The table below lists the maximum shift of a host atom, defect formation energy and outward shift of the neighbours of 19 point defects in crystals that contain yttrium, all calculated at the MACE-MPA-0 level with MACE 0.3.16.

```
crystal	crystal structure	defect	max. shift of a host atom (Å)	defect formation energy (eV)	mean outward shift of neighbours (Å)
LiYGa4	P-6m2	Y-on-Ga antisite (7-fold site), cell of 36 atoms	1.09	1.497	0.307
YNbO4	P2_1	O vacancy (site 1 of 4), cell of 23 atoms	0.49	4.643	0.282
YAlO3	Pnma	Al-on-Y antisite, cell of 40 atoms	0.49	3.389	-0.096
TbYGa4	P6/mmm	Ga vacancy, cell of 23 atoms	0.25	1.419	-0.249
YB2	P6/mmm	B vacancy, cell of 23 atoms	0.23	1.463	0.234
LaYO3	P3m1	Y-on-La antisite, cell of 30 atoms	0.22	-0.177	-0.113
LaYP2O8	I-4m2	O vacancy (site 1 of 2), cell of 35 atoms	0.20	5.138	-0.128
Li6LaYBi4	P2/m	Y-on-Li antisite (site 3 of 4), cell of 24 atoms	0.20	0.150	0.062
YSc4GaN6	P2/m	Y-on-Sc antisite (site 1 of 2), cell of 24 atoms	0.19	0.720	0.071
Y3ZnTlP4	P-43m	Zn vacancy, cell of 35 atoms	0.18	1.283	0.182
YZnAsO	P4/nmm	O vacancy, cell of 31 atoms	0.18	5.792	0.165
YAlNi	P-62m	Al-on-Ni antisite (9-fold site), cell of 27 atoms	0.12	0.498	0.069
YClO	P4/nmm	O vacancy, cell of 23 atoms	0.09	6.862	0.084
Y2AlSi2	Immm	Al-on-Y antisite, cell of 35 atoms	0.08	2.623	-0.009
LiYAlSi2	Imm2	Al vacancy, cell of 34 atoms	0.07	1.347	-0.065
YBi	rock salt	Y vacancy, cell of 31 atoms	0.07	3.513	-0.071
YSc2In2N5	R3m	Sc-on-In antisite (site 1 of 2), cell of 30 atoms	0.07	-4.436	-0.041
YRh3C	Pm-3m	C vacancy, cell of 39 atoms	0.05	0.071	0.000
YTaW4	F-43m	Ta-on-W antisite, cell of 24 atoms	0.03	0.268	0.022
```

Knowing the outward shift of the neighbours of a crystal in this set would tell one little about its maximum shift of a host atom. No crystal in the table exceeds the Y-on-Ga antisite in LiYGa4 in outward shift of the neighbours (0.307 Å), and none falls below the Ga vacancy in TbYGa4 (-0.249 Å).